# Work function and maximum atomic spin moment of films that contain manganese

This table contains calculated values of work function and maximum atomic spin moment for 10 films that contain manganese. All calculations were done in VASP using LDA. The geometries were taken from earlier relaxations with PBEsol.

\begin{tabular}{lrrrr}
\hline
crystal & crystal structure & film & work function (eV) & max. spin moment of an atom (μB) \\
\hline
CaMnSi(100) & P4/nmm & 9.7 Å & 3.56 & 2.1 \\
BaMn2Sb2(101) & I4/mmm & 8.4 Å & 3.39 & 2.5 \\
MnSi(001) & P2\_13 & 9.0 Å & 4.56 & 2.5 \\
MnSn2(101) & I4/mcm & 10.3 Å & 4.54 & 2.6 \\
MnGe(001) & P2\_13 & 9.4 Å & 4.55 & 2.7 \\
MnCoSi(100) & Pnma & 8.4 Å & 4.36 & 3.2 \\
MnBi(11-20) & NiAs type & 6.3 Å & 4.41 & 3.5 \\
MnNi2Sn(110) & Heusler & 8.4 Å & 4.72 & 3.7 \\
MnGaNi2(100) & I4/mmm & 3.7 Å & 4.60 & 3.7 \\
MnRh2Sn(110) & Heusler & 6.6 Å & 4.82 & 3.8 \\
\hline
\end{tabular}

With 3.8 μB, MnRh2Sn(110) has the largest maximum atomic spin moment in the table, while CaMnSi(100) has the smallest, 2.1 μB. For most crystals in the table, a larger maximum atomic spin moment corresponds to a larger work function. The trend is broken by MnCoSi(100) and MnSi(001). With 3.2 μB, MnCoSi(100) has a larger maximum atomic spin moment than MnSi(001) with 2.5 μB, but the work function of MnCoSi(100) (4.36 eV) is smaller than that of MnSi(001) (4.56 eV). For the 3 crystals that contain silicon, the mean maximum atomic spin moment is 2.6 μB. The rest have a mean of 3.2 μB.